# Computed values for point defects in crystals that contain aluminium: maximum gap near the Fermi level and maximum atomic spin moment

The table summarizes RPBE results from VASP for the maximum gap near the Fermi level and maximum atomic spin moment of 6 point defects in crystals that contain aluminium. All calculations start from structures that had already been relaxed with PBE.

```
crystal     crystal structure                                                                         defect  max. gap near the Fermi level (eV)  max. spin moment of an atom (μB)
NaAlO2                   R-3m  Na-on-Al antisite, +1.2% biaxial strain in the (0001) plane, cell of 28 atoms                                 4.7                              0.20
Al2P3H3O9              P6_3/m                                                     Cl-doped, cell of 34 atoms                                 2.6                              0.28
AlGa3O6                    Cm                                                     Pb-doped, cell of 30 atoms                                 1.2                              0.19
Be2Al3GaO8                 Pm                                                     Cd-doped, cell of 42 atoms                                 3.4                              0.46
Al3InO6                    R3                                                                        8.33% N                                 2.0                              0.51
Al2GaN3                    Cm                                                     Hg-doped, cell of 36 atoms                                 2.3                              0.15
```

The largest maximum atomic spin moment in the table belongs to Al3InO6 with 8.33% N (0.51 μB), and the smallest to Hg-doped Al2GaN3 (0.15 μB). The maximum gap near the Fermi level does not follow the maximum atomic spin moment in any clear way across this set.